**Formation energy and maximum atomic spin moment of crystals of four elements**

For 8 crystals of four elements, we calculated the formation energy and maximum atomic spin moment with PBE+U, using VASP 6.6.1. The results are collected in the following table. Keep in mind that the mean atomic mass comes from the chemical formula, not from the calculations.

| crystal | structure | mean atomic mass (u) | formation energy (eV/atom) | max. spin moment of an atom (μB) |
|---|---|---|---|---|
| Na2Li3CrF8 | R-3m | 19.3 | −3.09 | 2.9 |
| V2MnP2O10 | Fdd2 | 25.3 | −2.55 | 4.7 |
| SrMg3Ni2O6 | Cm | 31.2 | −2.33 | 1.8 |
| NaCrGe2O6 | C2/c | 31.6 | −2.21 | 2.9 |
| Rb2Na4Mn2O5 | P4_2/mnm | 34.8 | −1.54 | 4.4 |
| NaCrTl2F6 | Fm-3m | 59.8 | −2.71 | 2.9 |
| MnAg4AuO5 | Cmcm | 69.4 | −0.66 | 3.9 |
| MnTlCuO2 | Pnma | 71.0 | −0.87 | 4.3 |

The formation energy is highest for MnAg4AuO5 (−0.66 eV/atom) and lowest for Na2Li3CrF8 (−3.09 eV/atom). In most cases, the crystal with the higher formation energy also has the higher mean atomic mass. An exception: SrMg3Ni2O6 has a formation energy of −2.33 eV/atom and NaCrTl2F6 one of −2.71 eV/atom, so the formation energy of SrMg3Ni2O6 is higher. Even so, the mean atomic mass of SrMg3Ni2O6 (31.2 u) is lower than that of NaCrTl2F6 (59.8 u). The mean formation energy is −1.41 eV/atom for the 4 crystals that contain manganese and −2.58 eV/atom for all others.